The following table holds density of states near the Fermi level, density and mean nearest-neighbour distance of 11 crystals of four elements, as computed with PBE+D3(BJ) in VASP. Mean atomic mass needs no calculation. The formula fixes it. The calculations say nothing about whether all these crystals can be made. Some exist only on paper.

| crystal | structure | DOS within 0.2 eV of the Fermi level (states/eV per atom) | density (g/cm³) | mean atomic mass (u) | mean nearest-neighbour distance (Å) |
|---|---|---|---|---|---|
| NbMoN2Cl2 | P-6m2 | 0.831 | 5.46 | 48 | 2.299 |
| VMo2Se2S4 | Cm | 0.400 | 5.56 | 59 | 2.390 |
| HfNbMoS6 | P3m1 | 0.394 | 5.51 | 62 | 2.471 |
| AlInSbN | Pm | 0.288 | 5.82 | 69 | 2.199 |
| Al2GaInSe6 | P-3m1 | 0.363 | 5.02 | 71 | 2.526 |
| TaMoAs2Cl2 | Cm | 0.489 | 7.43 | 83 | 2.476 |
| AlInTeSe2 | Cm | 0.137 | 5.57 | 85 | 2.619 |
| Sc2Bi2As3I3 | C2/m | 0.167 | 6.37 | 111 | 2.799 |
| ZrHfTe2Se2 | C2/m | 0.194 | 7.07 | 114 | 2.736 |
| HgPbSeS | P-6m2 | 0.191 | 6.79 | 130 | 2.741 |
| LuIn2Bi2As | P-6m2 | 0.064 | 6.89 | 150 | 2.776 |

For the density of states near the Fermi level, NbMoN2Cl2 leads the table with 0.831 states/eV per atom, and LuIn2Bi2As comes last with 0.064 states/eV per atom. The density of states near the Fermi level and the mean atomic mass tend to move in opposite directions: a higher density of states near the Fermi level usually comes with a lower mean atomic mass. TaMoAs2Cl2 and HfNbMoS6 do not fit the tendency. With the higher density of states near the Fermi level (0.489 states/eV per atom against 0.394 states/eV per atom), TaMoAs2Cl2 still has the higher mean atomic mass (83 u against 62 u). For the 4 entries that contain molybdenum, the mean density of states near the Fermi level comes to 0.528 states/eV per atom. The other entries give 0.201 states/eV per atom.